Calculated mean nearest-neighbour distance and density for crystals that contain gallium

I used CP2K 2026.2 with LDA to calculate the mean nearest-neighbour distance and density of the 9 crystals that contain gallium in this table. The mean atomic mass needs no calculation beyond the formula itself.

| crystal | mean nearest-neighbour distance (Å) | mean atomic mass (u) | density (g/cm³) |
|---|---|---|---|
| Ga2Tl2Te3Se (Fmm2) | 2.73 | 126 | 7.49 |
| GaInSb2 (F-43m) | 2.68 | 107 | 5.77 |
| Ga2InSb2As (I-4m2) | 2.59 | 95 | 5.71 |
| GaAg2 (P-62m) | 2.68 | 95 | 9.93 |
| Ga2CuAgTe2Se2 (C2) | 2.47 | 91 | 6.00 |
| Ga2Ag2SeS3 (C2) | 2.34 | 66 | 5.18 |
| Ga3PN2 (Imm2) | 2.01 | 45 | 5.43 |
| Sc2GaInN4 (Pmm2) | 2.18 | 41 | 6.29 |
| GaBS2 (P-6m2) | 2.06 | 36 | 3.65 |

As a rule in this table, a larger mean nearest-neighbour distance goes together with a higher mean atomic mass. I note Sc2GaInN4 against Ga3PN2 as an exception: the mean nearest-neighbour distance is 2.18 Å vs. 2.01 Å, so the mean nearest-neighbour distance of Sc2GaInN4 is larger, while its mean atomic mass, 41 u, is lower than the 45 u I get for Ga3PN2. Of all entries, Ga2Tl2Te3Se comes out with the largest mean nearest-neighbour distance (2.73 Å). The smallest mean nearest-neighbour distance is that of Ga3PN2, at 2.01 Å.